## Net spin moment per atom, density and mean nearest-neighbour distance across crystals that contain manganese

For 8 crystals that contain manganese, we calculated the net spin moment per atom, density and mean nearest-neighbour distance with PBEsol, using Quantum ESPRESSO 7.5, and collect the results here.

```
crystal                    net moment per atom (μB)  density (g/cm³)  mean nearest-neighbour distance (Å)
Ba2TiMnO6 (Fm-3m)                              0.30            6.496                                2.109
MnSbO3 (P6_3/mmc)                              0.80            5.824                                1.994
Mn5ZnO8 (F-43m)                                0.26            5.711                                1.942
NaMnF3 (cubic perovskite)                      0.00            3.226                                2.225
Mn3CuN (Pm-3m)                                 1.06            7.804                                2.015
Mn2Ni3Pt3 (P4mm)                               1.16           14.207                                2.536
Mn2TlS2 (I4/mmm)                               0.27            7.321                                2.408
Mn2FeNi3 (Pmmm)                                1.93            8.275                                2.483
```

In this set, the density is highest for Mn2Ni3Pt3 (14.207 g/cm³) and lowest for NaMnF3 (3.226 g/cm³). Looking across the table, density and net spin moment per atom mostly move together, a higher density usually meaning a larger net spin moment per atom. Despite a density of 7.321 g/cm³, higher than the 5.824 g/cm³ of MnSbO3, Mn2TlS2 has a net spin moment per atom of 0.27 μB, which is smaller than the 0.80 μB of MnSbO3.